Calculated values of density of states near the Fermi level and work function follow for 18 films with (100) faces that contain molybdenum. Method: PBEsol. Program: VASP. Geometries come from an earlier relaxation with PBE.

| crystal | crystal structure | film | DOS within 0.2 eV of the Fermi level (states/eV per atom) | work function (eV) |
|---|---|---|---|---|
| TiPt2Mo(100) | – | 9 Å, Ti at the surface | 1.2 | 4.717 |
| NiPt2Mo(100) | – | 9 Å, Ni at the surface | 1.2 | 4.952 |
| Nb2W5Mo3(100) | – | 8 Å, Nb at the surface | 1.1 | 4.017 |
| WMo(100) | Cmmm | 9.5 Å | 1.0 | 4.126 |
| FePt2Mo(100) | – | 9 Å, Fe at the surface | 1.0 | 4.899 |
| VNi4Mo(100) | C2/m | 8.4 Å | 1.0 | 5.028 |
| NiMo(100) | P4/nmm | 11.0 Å | 1.0 | 4.168 |
| PtMo(100) | – | 9 Å, Mo at the surface | 1.0 | 5.234 |
| TiCu2Mo(100) | Pmn2_1 | 8.8 Å | 0.9 | 4.596 |
| CoMo2S4(100) | C2/m | 16.9 Å | 0.6 | 3.870 |
| MoSiGe(100) | I4mm | 11.5 Å | 0.6 | 4.786 |
| Ta7Mo2B6(100) | – | 9 Å, Mo at the surface | 0.6 | 4.471 |
| TiMoSi2Ge2(100) | C2 | 8.4 Å | 0.6 | 4.439 |
| MoO2(100) | P4_2/mnm | 11.7 Å | 0.5 | 4.727 |
| Ga5Mo2(100) | P4/mbm | 4.6 Å | 0.5 | 4.348 |
| WMoSi4(100) | C2/m | 11.8 Å | 0.4 | 4.531 |
| Ta4Mo2SiC5(100) | – | 10 Å, Mo at the surface | 0.4 | 4.419 |
| MoP2(100) | C2/m | 14.9 Å | 0.4 | 4.662 |

The density of states near the Fermi level and the work function show no obvious connection here. Taking the 4 crystals that contain platinum, the work function averages 4.950 eV, against 4.442 eV for the remainder.